# Calculated maximum gap near the Fermi level, change in volume per atom and substitution energy of sodium-doped crystals

Set: 7 sodium-doped crystals. Quantities: maximum gap near the Fermi level, change in volume per atom and substitution energy. Source: r2SCAN+D3(BJ)-ATM calculations in the unnamed plane-wave code.

```
crystal	crystal structure	defect	max. gap near the Fermi level (eV)	change in volume (%)	substitution energy (eV)
AlN	wurtzite	Na-doped, cell of 48 atoms	3.85	1.9	7.6
MgO2	Pa-3	Na-doped, cell of 48 atoms	4.50	1.6	4.4
LiZrAlPd	F-43m	Na-doped, cell of 32 atoms	0.89	1.2	1.5
CaAl2O4	P2_1/m	Na-doped, cell of 28 atoms	6.07	0.1	5.2
CaGa2O4	spinel	Na-doped, cell of 28 atoms	3.28	-0.7	4.8
Sr3V2O8	R-3m	Na-doped, cell of 26 atoms	3.71	-0.7	5.7
SrSiO3	cubic perovskite	Na-doped, cell of 40 atoms	4.04	-1.1	4.4
```

The substitution energy spans from 1.5 eV for Na-doped LiZrAlPd to 7.6 eV for Na-doped AlN. Sorting by maximum gap near the Fermi level does not sort the substitution energy in any clear way. Neutral defects only. The reference for exchanged atoms is the pure elements.